Calculated surface energy, electron affinity and band gap across films that contain tellurium

The table below lists the surface energy, electron affinity and band gap of 13 films that contain tellurium, all calculated with PBE in Quantum ESPRESSO.

| crystal | crystal structure | film | surface energy (J/m²) | electron affinity (eV) | band gap (eV) |
|---|---|---|---|---|---|
| Mg2Cd3Te4Se(010) | Cm | 4.6 Å | 0.219 | 3.431 | 2.3 |
| SrTe2(001) | Pa-3 | 7.9 Å | 0.211 | 3.560 | 1.6 |
| Ag2Te(010) | P2_1/c | 6.8 Å | 0.166 | 4.026 | 0.8 |
| Pb3TeSeS(010) | Imm2 | 12.6 Å | 0.099 | 3.445 | 1.1 |
| CdSn2Te2Se(010) | P2_1/m | 4.4 Å | 0.093 | 4.068 | 0.9 |
| Sb2Te2S(010) | C2/m | 8.3 Å | 0.143 | 3.949 | 1.0 |
| KInTe2(101) | I4/mcm | 11.4 Å | 0.287 | 3.519 | 1.3 |
| Zn5Te2Se2S(11-20) | R3m | 6.2 Å | 0.257 | 3.708 | 1.8 |
| Cd3Te2Se(010) | Imm2 | 6.9 Å | 0.221 | 3.954 | 1.5 |
| CuBiTeSe(010) | Pmc2_1 | 8.7 Å | 0.131 | 4.438 | 0.2 |
| HgTe(10-10) | P3_121 | 5.5 Å | 0.257 | 4.134 | 0.2 |
| Sn3Te2(010) | P2_1/m | 4.0 Å | 0.142 | 4.339 | 0.3 |
| ZnCdTe2(11-20) | P3m1 | 9.0 Å | 0.154 | 3.682 | 1.7 |

Mg2Cd3Te4Se(010) and Pb3TeSeS(010) have nearly the same electron affinity (3.431 eV and 3.445 eV), but their band gap differs clearly: 2.3 eV against 1.1 eV. There is a general tendency for the band gap to be smaller in crystals whose electron affinity is larger. Exceptions exist. For Zn5Te2Se2S(11-20), the electron affinity is 3.708 eV and the band gap 1.8 eV, for Pb3TeSeS(010) they are 3.445 eV and 1.1 eV, so the electron affinity of Zn5Te2Se2S(11-20) is larger while its band gap is larger. The 4 crystals that contain cadmium have a mean band gap of 1.6 eV. The rest average 0.9 eV.